This table holds band gap and mean nearest-neighbour distance for 7 sheets that contain iodine, each obtained from PBEsol calculations run in GPAW.

```
crystal      band gap (eV)  mean nearest-neighbour distance (Å)
BiI3                  2.56                                 3.07
LaLuGeI2              0.21                                 3.01
SbI3                  2.18                                 3.01
AsI3                  2.24                                 2.85
Sn2Pb2P2IBr           0.77                                 2.71
WPI                   0.00                                 2.55
Y4C4IBr3              0.00                                 2.18
```

The mean nearest-neighbour distance and the band gap tend to increase together across the table. The trend breaks for LaLuGeI2 and AsI3. Although the mean nearest-neighbour distance of LaLuGeI2 is larger, at 3.01 Å against 2.85 Å, its band gap of 0.21 eV is smaller than the 2.24 eV of AsI3.